This section reports density, maximum atomic spin moment and mean nearest-neighbour distance of 13 crystals that contain fluorine, computed with PBE in VASP.

| crystal | density (g/cm³) | max. spin moment of an atom (μB) | mean nearest-neighbour distance (Å) |
|---|---|---|---|
| NaCrF3 (Cmcm) | 3.4 | 3.689 | 2.15 |
| MnF2 (P4_2/mnm) | 3.8 | 4.545 | 2.12 |
| NiSnPF (P4/mmm) | 5.4 | 0.715 | 2.24 |
| Na2LiFeF6 (P-3m1) | 2.8 | 4.134 | 2.05 |
| LiNiF4 (Cmmm) | 3.7 | 0.795 | 1.89 |
| RbIn2MoF6 (Fm-3m) | 4.2 | 2.518 | 2.37 |
| LiMnF3 (R-3c) | 3.2 | 4.588 | 1.90 |
| Na2VF6 (P-31m) | 2.9 | 0.966 | 1.98 |
| InCoF4 (P-43m) | 3.9 | 2.466 | 1.97 |
| Cs2NaMoF6 (Fm-3m) | 4.6 | 2.533 | 2.34 |
| VF2 (fluorite) | 4.2 | 2.739 | 2.24 |
| CsMnF3 (cubic perovskite) | 4.8 | 4.590 | 2.37 |
| Cs2TiAgF6 (Fm-3m) | 4.8 | 0.889 | 2.30 |

The highest density in the table belongs to NiSnPF (5.4 g/cm³), the lowest to Na2LiFeF6 (2.8 g/cm³). The mean nearest-neighbour distance and the density broadly rise together: a larger mean nearest-neighbour distance usually comes with a higher density. A counterexample is Na2LiFeF6 against LiNiF4: its mean nearest-neighbour distance is larger (2.05 Å against 1.89 Å), but its density of 2.8 g/cm³ is lower than the 3.7 g/cm³ of LiNiF4. One more exception is given by RbIn2MoF6 and NiSnPF. Although the mean nearest-neighbour distance of RbIn2MoF6 is larger (2.37 Å compared with 2.24 Å), the density of RbIn2MoF6 is lower (4.2 g/cm³ compared with 5.4 g/cm³). Averaged over the 3 crystals that contain caesium, the density is 4.7 g/cm³, against 3.8 g/cm³ for the remaining crystals.